**Table of maximum atomic spin moment and band gap on the k-point mesh for crystals that contain barium**

Calculated maximum atomic spin moment and band gap on the k-point mesh are given for 14 crystals that contain barium. The calculations used r2SCAN and were run in VASP. The calculations were performed on structures previously relaxed with PBE+U. A gap below 0.1 eV counts as zero.

```
crystal              max. spin moment of an atom (μB)  gap on the k-point mesh (eV)
BaMn2Ge2O7 (Cmcm)                                4.48                           2.0
Ba3SrNi2O6 (Cc)                                  1.54                           1.4
BaFeF4 (Cmc2_1)                                  3.68                           1.3
BaVAgF6 (P-31c)                                  1.85                           1.1
BaMnAgF6 (Cc)                                    3.77                           1.0
Ba2Ga3CoO8 (P2_1)                                2.97                           0.8
BaCo2Bi2O8 (R-3)                                 2.69                           0.0
Ba5V4NiO15 (Cmmm)                                1.70                           0.0
Ba4FeRe2O12 (C2/m)                               3.87                           0.0
BaCrB2O6 (R-3)                                   2.35                           0.0
BaV4Cu3O12 (R-3)                                 1.05                           0.0
BaMn4InO7 (Cmc2_1)                               4.30                           0.0
Ba3Mn2O5F2 (I4/mmm)                              3.79                           0.0
Ba2Lu2Mn4O11 (Cmmm)                              3.72                           0.0
```

In this table the maximum atomic spin moment is largest for BaMn2Ge2O7 and smallest for BaV4Cu3O12, with values of 4.48 μB and 1.05 μB. The band gap on the k-point mesh and the maximum atomic spin moment show no consistent trend with respect to each other here. The mean maximum atomic spin moment is 1.53 μB over the 3 crystals that contain vanadium and 3.38 μB over all other entries. The results say nothing about whether every crystal listed can be produced. Some of them exist only on paper.